**Computed values of mean nearest-neighbour distance and minimum direct gap, films that contain oxygen**

Here you find 8 films that contain oxygen, each with its mean nearest-neighbour distance and minimum direct gap. These numbers come from PBEsol calculations run in GPAW.

| crystal | crystal structure | film | mean nearest-neighbour distance (Å) | minimum direct gap (eV) |
|---|---|---|---|---|
| TiO2(100) | rutile | 9.2 Å | 1.85 | 2.42 |
| GeSnO4(010) | P2_1/c | 9.8 Å | 1.89 | 1.23 |
| ZnO(10-10) | wurtzite | 11.2 Å | 1.92 | 0.86 |
| Hf3Ta2O10(001) | – | 8 Å, Ta at the surface | 1.95 | 0.67 |
| HfSnO4(010) | Cmmm | 13.7 Å | 2.02 | 1.88 |
| CdO(11-20) | wurtzite | 5.5 Å | 2.12 | 0.89 |
| Bi2SO2(100) | I4/mmm | 3.8 Å | 2.25 | 1.66 |
| CaO(001) | – | 14 Å, Ca at the surface | 2.36 | 3.07 |

If you sort the crystals by minimum direct gap, the mean nearest-neighbour distance does not rise or fall in any clear pattern. CaO(001) has the largest minimum direct gap of all entries (3.07 eV), while Hf3Ta2O10(001) has the smallest (0.67 eV).